Below are 10 films with (100) faces. For each, the work function and density of states near the Fermi level are given. The values come from rev-vdW-DF2 calculations in VASP 6.6.1. Before these calculations, the structures were relaxed with PBE.

| crystal | crystal structure | film | work function (eV) | DOS within 0.2 eV of the Fermi level (states/eV per atom) |
|---|---|---|---|---|
| Y2BiO2(100) | I4/mmm | 9.7 Å | 3.2 | 0.2 |
| WP2(100) | C2/m | 7.4 Å | 4.9 | 0.6 |
| AlIn2SbP2(100) | I4mm | 7.4 Å | 5.1 | 0.3 |
| Zn2Al5(100) | C2/m | 9.4 Å | 4.2 | 0.4 |
| CoWP(100) | Pnma | 11.6 Å | 5.2 | 0.8 |
| WMo(100) | Cmmm | 7.9 Å | 4.3 | 1.3 |
| TiSi(100) | Pnma | 16.3 Å | 3.2 | 0.5 |
| VO2(100) | rutile | 11.5 Å | 6.1 | 0.5 |
| Pt2SiGe(100) | Pmn2_1 | 7.3 Å | 5.0 | 0.4 |
| Pd2SiGe(100) | Pmn2_1 | 6.9 Å | 4.7 | 0.4 |

The work function does not predict the density of states near the Fermi level here. No clear tendency is visible. The highest density of states near the Fermi level belongs to WMo(100), at 1.3 states/eV per atom. The lowest density of states near the Fermi level belongs to Y2BiO2(100), at 0.2 states/eV per atom. Of the crystals listed, 3 contain tungsten. Mean density of states near the Fermi level: 0.9 states/eV per atom. Mean for the remainder: 0.4 states/eV per atom.